**Table of distance to the site's neighbours, change in volume per atom and gap between filled and empty levels for selenium-doped crystals that contain tellurium**

For 20 selenium-doped crystals that contain tellurium, the distance to the site's neighbours, change in volume per atom and gap between filled and empty levels were calculated with PBEsol, using VASP 6.6.1, and are collected in the table below.

```
crystal     crystal structure                      defect  mean distance to neighbours (Å)  change in volume (%)  gap between filled and empty levels (eV)
Sn2Sb2Te5                  Cm  Se-doped, cell of 36 atoms                            2.978                 -0.73                                     0.000
Cd2HgTe3                 P3m1  Se-doped, cell of 24 atoms                            2.682                 -1.49                                     0.000
LiSbTe2               P-42_1m  Se-doped, cell of 32 atoms                            2.782                 -1.26                                     0.000
HgCdTe2                 P-4m2  Se-doped, cell of 32 atoms                            2.681                 -1.13                                     0.000
InTe                   I4/mcm  Se-doped, cell of 32 atoms                            2.642                 -0.85                                     0.000
Ag2Te                  P2_1/c  Se-doped, cell of 24 atoms                            2.842                 -1.40                                     0.000
GaAgTe2                 I-42d  Se-doped, cell of 32 atoms                            2.877                  1.17                                     0.000
SbAsTe2S                  R3m  Se-doped, cell of 35 atoms                            2.929                  0.69                                     0.000
Te                     P3_221  Se-doped, cell of 27 atoms                            2.700                 -0.90                                     0.020
Cd5Te4S                   R3m  Se-doped, cell of 30 atoms                            2.648                 -1.26                                     0.245
HgTe                   P3_121  Se-doped, cell of 24 atoms                            2.812                 -1.17                                     0.345
PbTe                rock salt  Se-doped, cell of 32 atoms                            3.128                 -0.88                                     0.429
MgZn5Te3S3               P3m1  Se-doped, cell of 36 atoms                            2.508                  0.73                                     0.451
LaBiTe2O               P4/nmm  Se-doped, cell of 30 atoms                            2.660                 -1.16                                     0.537
CdTe              zinc blende  Se-doped, cell of 32 atoms                            2.667                 -1.16                                     0.607
ZnCdTe2                  P3m1  Se-doped, cell of 36 atoms                            2.597                 -1.06                                     0.744
Mg3Ag2Te4               P-43m  Se-doped, cell of 36 atoms                            2.649                 -1.36                                     0.812
Mg3ZnTe2S2               Cmm2  Se-doped, cell of 32 atoms                            2.574                  0.94                                     1.356
Li2ZrTeO6                  R3  Se-doped, cell of 40 atoms                            1.828                 -1.83                                     2.132
MgTe                 wurtzite  Se-doped, cell of 36 atoms                            2.610                 -1.34                                     2.308
```

On the whole, the gap between filled and empty levels and the distance to the site's neighbours move in opposite directions: where the gap between filled and empty levels is larger, the distance to the site's neighbours is mostly smaller. The trend does not hold for Se-doped PbTe and Se-doped Cd2HgTe3. Although Se-doped PbTe has the larger gap between filled and empty levels, 0.429 eV compared with 0.000 eV, its distance to the site's neighbours of 3.128 Å is larger than that of Se-doped Cd2HgTe3, 2.682 Å. A mean gap between filled and empty levels of 1.232 eV is found for the 4 crystals that contain magnesium, against 0.316 eV for the remaining ones.